Calculated data: volume per atom and band gap on the k-point mesh of 10 crystals that contain vanadium. Method: PBE+U. Program: VASP. Zero stands for any gap under 0.1 eV.

| crystal | structure | volume per atom (Å³) | gap on the k-point mesh (eV) |
|---|---|---|---|
| CaVCo3O8 | R-3m | 11.78 | 0.58 |
| CaV3NiO10 | P-1 | 13.08 | 0.70 |
| Na2VNiF7 | Imma | 13.17 | 2.55 |
| NaSr3VO6 | R-3c | 14.12 | 2.05 |
| BaVP2O8 | C2/c | 14.16 | 1.56 |
| Y3VPbO8 | Cmcm | 14.55 | 2.42 |
| V2SeO4F2 | Imma | 14.58 | 1.91 |
| K2VCrF8 | P2/c | 15.23 | 2.28 |
| V2Ag2HgO7 | P-42_1m | 17.44 | 1.30 |
| CsVGeO4 | Pnma | 19.85 | 1.93 |

The largest volume per atom is that of CsVGeO4, at 19.85 Å³. The smallest volume per atom is that of CaVCo3O8, at 11.78 Å³. There is no clear link between volume per atom and band gap on the k-point mesh here.